Calculated mean nearest-neighbour distance and c-axis lattice thermal conductivity at 300 K for crystals of space group I-4m2

This brief collects calculated values of mean nearest-neighbour distance and c-axis lattice thermal conductivity at 300 K for 9 crystals of space group I-4m2. All calculations were done with PBEsol in VASP 6.6.1.

```
crystal   mean nearest-neighbour distance (Å)  c-axis lattice thermal conductivity at 300 K (W/(m K))
KLiZnTe2                                2.904                                                     0.6
MgHg2S3                                 2.498                                                     0.8
Zn2HgTe3                                2.665                                                     1.5
Cd3TeS2                                 2.587                                                     3.1
MgCd2Se3                                2.603                                                     4.2
Zn2CdTe3                                2.665                                                     4.8
Mg3SeS2                                 2.472                                                     9.1
NbAlO4                                  1.929                                                     9.7
Si4GeSn                                 2.413                                                    16.9
```

At 2.904 Å, the mean nearest-neighbour distance of KLiZnTe2 is the largest in the set. At the other end is NbAlO4, with 1.929 Å. In most cases, a crystal whose mean nearest-neighbour distance is larger has a lower c-axis lattice thermal conductivity at 300 K. The trend does not hold for Zn2CdTe3 and MgHg2S3. Although Zn2CdTe3 has a larger mean nearest-neighbour distance (2.665 Å versus 2.498 Å), its c-axis lattice thermal conductivity at 300 K is higher, at 4.8 W/(m K) compared with 0.8 W/(m K). Compare MgHg2S3 (mean nearest-neighbour distance 2.498 Å, c-axis lattice thermal conductivity at 300 K 0.8 W/(m K)) with Mg3SeS2 (mean nearest-neighbour distance 2.472 Å, c-axis lattice thermal conductivity at 300 K 9.1 W/(m K)): the first property is nearly equal, the second is not.